The following table gives the calculated mean nearest-neighbour distance, density and formation energy of 6 crystals of space group Im-3m that contain platinum. The calculations were carried out with PET-OMAD-S in UPET 0.3.1. It should be borne in mind that the mean atomic mass is determined by the chemical formula alone and was not calculated.

```
crystal,mean nearest-neighbour distance (Å),mean atomic mass (u),density (g/cm³),formation energy (eV/atom)
Pt3Sn7,2.8087,141.62,10.667,-0.34
In7Pt3,2.7752,138.90,10.945,-0.44
Cd7Pt3,2.7489,137.21,11.062,-0.19
Zr4Pt7Ge6,2.6558,127.43,12.812,-0.79
Ga7Pt3,2.5714,107.33,10.593,-0.54
Zn7Pt3,2.5425,104.29,10.447,-0.25
```

The values of the mean nearest-neighbour distance extend from 2.5425 Å, obtained for Zn7Pt3, up to 2.8087 Å, obtained for Pt3Sn7. When the crystals are sorted by the mean nearest-neighbour distance, they fall in exactly the same order as when sorted by the mean atomic mass, without exception.